Crystals of space group P2/m: mean nearest-neighbour distance and density

The mean nearest-neighbour distance and density of 17 crystals of space group P2/m are shown below. They were computed with VASP at the LDA level. The mean atomic mass depends only on the formula. The calculations do not affect it. Volumes calculated with LDA are usually slightly smaller than measured, so the densities come out slightly too high. These calculations do not tell whether each crystal can be made. Some are known only on paper.

| crystal | mean atomic mass (u) | mean nearest-neighbour distance (Å) | density (g/cm³) |
|---|---|---|---|
| Ni2Pt3Ru5 | 120.80 | 2.54 | 15.3 |
| CoRhRu2 | 91.00 | 2.59 | 12.2 |
| Fe3CoNi8 | 58.00 | 2.42 | 9.4 |
| FeRuTe4 | 111.22 | 2.53 | 8.7 |
| NbW2MoSi8 | 65.10 | 2.60 | 8.0 |
| PtSnSe4 | 104.95 | 2.55 | 8.0 |
| FeRuSe4 | 78.80 | 2.35 | 7.8 |
| ZrHfSe4 | 97.60 | 2.64 | 6.9 |
| HfSi3O8 | 32.56 | 1.80 | 6.2 |
| HfTi3O8 | 37.51 | 1.95 | 5.9 |
| FeRuS4 | 47.53 | 2.22 | 5.7 |
| CoNiRu2Si8 | 45.37 | 2.30 | 5.6 |
| HfV2MoS8 | 52.73 | 2.32 | 5.2 |
| Sc8AlInN10 | 32.08 | 2.18 | 4.9 |
| ZrSi3O8 | 25.29 | 1.81 | 4.7 |
| LiGaSeS | 46.92 | 2.52 | 4.6 |
| Mg2AlIn | 47.60 | 2.98 | 3.9 |

Crystals with a higher mean atomic mass mostly have a larger mean nearest-neighbour distance as well. FeRuTe4 goes against this tendency when set beside Mg2AlIn. Its mean atomic mass is higher (111.22 u against 47.60 u). Its mean nearest-neighbour distance is smaller (2.53 Å against 2.98 Å). Down the group, the mean nearest-neighbour distance rises at each step: FeRuS4 2.22 Å, FeRuSe4 2.35 Å, FeRuTe4 2.53 Å.